In this exercise we look at 17 crystals that contain phosphorus. Their minimum direct gaps were calculated with PBE, using CP2K, and are listed in the table. The crystal structures were relaxed beforehand with r2SCAN, a different method from the one used for these values. Mean atomic masses come straight from the formula, not from the calculations.

<table>
<tr><th>crystal</th><th>mean atomic mass (u)</th><th>minimum direct gap (eV)</th></tr>
<tr><td>AlPO4 (P3_121)</td><td>20.33</td><td>6.0</td></tr>
<tr><td>Sc2AsPO8 (I-4m2)</td><td>26.98</td><td>4.2</td></tr>
<tr><td>AlP (wurtzite)</td><td>28.98</td><td>2.5</td></tr>
<tr><td>Al2GaP3 (Imm2)</td><td>36.10</td><td>1.9</td></tr>
<tr><td>FeP2 (Pnnm)</td><td>39.26</td><td>0.7</td></tr>
<tr><td>TaNb2PO10 (Pm)</td><td>39.84</td><td>1.6</td></tr>
<tr><td>Al2AsP (P3m1)</td><td>39.96</td><td>1.9</td></tr>
<tr><td>Y2Mg3P4 (P-43m)</td><td>41.62</td><td>1.8</td></tr>
<tr><td>LuPO4 (I4_1/amd)</td><td>44.99</td><td>6.1</td></tr>
<tr><td>Al4As3P (Pmm2)</td><td>45.46</td><td>1.5</td></tr>
<tr><td>Sr3P4 (Fdd2)</td><td>55.25</td><td>1.0</td></tr>
<tr><td>Al2InAs2P (I-4m2)</td><td>58.27</td><td>1.2</td></tr>
<tr><td>Ag6AsPS6 (R3)</td><td>67.53</td><td>1.6</td></tr>
<tr><td>InP (zinc blende)</td><td>72.90</td><td>0.6</td></tr>
<tr><td>InP (R-3m)</td><td>72.90</td><td>0.6</td></tr>
<tr><td>In7As2P5 (C2)</td><td>79.18</td><td>0.3</td></tr>
<tr><td>OsP2 (Pnnm)</td><td>84.06</td><td>1.0</td></tr>
</table>

The minimum direct gap ranges from 0.3 eV for In7As2P5 to 6.1 eV for LuPO4. On the whole, the minimum direct gap is smaller where the mean atomic mass is higher.

Ag6AsPS6 goes against this tendency. Its mean atomic mass is higher than that of FeP2 (67.53 u against 39.26 u), yet its minimum direct gap, 1.6 eV, is larger than the 0.7 eV of FeP2. Although LuPO4 and Al4As3P match closely in mean atomic mass, at 44.99 u and 45.46 u, their minimum direct gap is clearly different, 6.1 eV against 1.5 eV.